The table lists 9 crystals with the cubic perovskite structure. For each, the lattice parameter a and density come from PET-OMat-S+D3(BJ) calculations run in UPET.

```
crystal  a (Å)  density (g/cm³)
SrTiO3    3.92            5.073
PbTiO3    3.94            8.203
CaLiH3    3.55            1.863
CsSnI3    6.20            4.404
CaTiO3    3.86            3.919
BaTiO3    4.01            6.020
KNbO3     4.03            4.557
CsCaBr3   5.69            3.725
CsPbCl3   5.67            4.074
```

Across these crystals, the lattice parameter a says little about the density. The mean lattice parameter a is 5.85 Å for the 3 crystals that contain caesium and 3.88 Å for the remainder.